Calculations with optB86b-vdW in VASP 6.6.1 provide the Fermi velocity, lattice parameter a and density of states near the Fermi level of the 14 crystals with the fcc structure compiled below.

\begin{tabular}{lrrr}
\hline
crystal & mean Fermi velocity (×10⁵ m/s) & a (Å) & DOS within 0.2 eV of the Fermi level (states/eV per atom) \\
\hline
Nb & 4.845 & 4.21 & 1.547 \\
Ta & 5.632 & 4.20 & 1.217 \\
Li & 7.980 & 4.35 & 0.498 \\
Ru & 6.827 & 3.79 & 1.080 \\
Zr & 4.977 & 4.49 & 1.462 \\
Ag & 14.101 & 4.09 & 0.266 \\
In & 14.045 & 4.74 & 0.464 \\
Ir & 7.775 & 3.86 & 0.938 \\
Co & 3.673 & 3.49 & 1.175 \\
Ti & 3.514 & 4.07 & 1.679 \\
Ni & 2.767 & 3.49 & 1.693 \\
Au & 13.346 & 4.12 & 0.288 \\
Hf & 4.724 & 4.44 & 1.444 \\
Cu & 11.087 & 3.60 & 0.297 \\
\hline
\end{tabular}

For the majority of entries, a higher density of states near the Fermi level is accompanied by a lower Fermi velocity. Comparing Zr with Co gives a counterexample. The density of states near the Fermi level of Zr (1.462 states/eV per atom) exceeds that of Co (1.175 states/eV per atom), while the Fermi velocity of Zr (4.977 ×10⁵ m/s) is higher than that of Co (3.673 ×10⁵ m/s). The lowest Fermi velocity in the table is that of Ni (2.767 ×10⁵ m/s), and the highest Fermi velocity is that of Ag (14.101 ×10⁵ m/s).